# Computed maximum shift of a host atom and defect formation energy for point defects in crystals that contain tantalum

Here are 9 point defects in crystals that contain tantalum, each with its maximum shift of a host atom and defect formation energy as calculated using MACE-MPA-0 in MACE 0.3.16.

```
crystal    crystal structure                                             defect  max. shift of a host atom (Å)  defect formation energy (eV)
HfTaSi2               P4/mmm                Hf-on-Ta antisite, cell of 32 atoms                          0.044                         -1.00
ZrTa5C6                P-3m1                   C interstitial, cell of 37 atoms                          0.401                          4.11
HfTa3C4                Pm-3m                Ta-on-Hf antisite, cell of 32 atoms                          0.020                          0.97
LiTaO3                   R3c                Li-on-Ta antisite, cell of 40 atoms                          0.367                         12.59
TaWN2                   Imm2                        N vacancy, cell of 31 atoms                          0.052                          2.19
TaNbWC3                 I4mm                Ta-on-Nb antisite, cell of 30 atoms                          0.102                         -0.19
HfTaNbC3                I4mm                   C interstitial, cell of 31 atoms                          0.344                          4.72
TiTaNb2C4               P2/m  Ta-on-Nb antisite (site 2 of 2), cell of 32 atoms                          0.020                         -0.25
Ti7TaC4                  R3m         C vacancy (next to 6 Ti), cell of 23 atoms                          0.052                          2.63
```

A larger maximum shift of a host atom tends to go with a higher defect formation energy in this table. One pair that breaks the pattern is the Hf-on-Ta antisite in HfTaSi2 and the Ta-on-Hf antisite in HfTa3C4. Although the Hf-on-Ta antisite in HfTaSi2 has a larger maximum shift of a host atom (0.044 Å, compared with 0.020 Å for the Ta-on-Hf antisite in HfTa3C4), its defect formation energy is lower (-1.00 eV, compared with 0.97 eV). The defects here are neutral, and their energies refer to atoms exchanged with the pure elements.